# Aluminium vacancies in crystals that contain phosphorus: defect formation energy and maximum shift of a host atom

The table lists the defect formation energy and maximum shift of a host atom of 6 aluminium vacancies in crystals that contain phosphorus. All values were calculated with SevenNet-l3i5+D3(BJ) in SevenNet.

```
crystal	crystal structure	defect	defect formation energy (eV)	max. shift of a host atom (Å)
Al4GaP5	R3m	Al vacancy (site 3 of 4), cell of 29 atoms	3.90	0.338
AlGa2P3	P3m1	Al vacancy (site 2 of 2), cell of 47 atoms	3.51	0.310
Al3As2P	Imm2	Al vacancy (next to 3 As and 1 P), cell of 53 atoms	2.41	0.279
AlIn3P4	P-43m	Al vacancy, cell of 31 atoms	3.78	0.131
AlP	wurtzite	Al vacancy, cell of 35 atoms	3.80	0.289
Al4CdP4Se	R3m	Al vacancy (site 4 of 4), cell of 39 atoms	4.37	0.675
```

Crystals with a larger maximum shift of a host atom tend to have a higher defect formation energy. The trend is not strict. An example against the trend is the Al vacancy in AlGa2P3. Its maximum shift of a host atom of 0.310 Å exceeds the 0.131 Å of the Al vacancy in AlIn3P4. Its defect formation energy of 3.51 eV is nonetheless lower than that of the Al vacancy in AlIn3P4, which is 3.78 eV. The defect formation energy of the Al vacancy in Al4CdP4Se is the highest in this set, at 4.37 eV. At the other end, the Al vacancy in Al3As2P has a defect formation energy of 2.41 eV. Defect energies are given for neutral defects. The reference for exchanged atoms is the pure elements.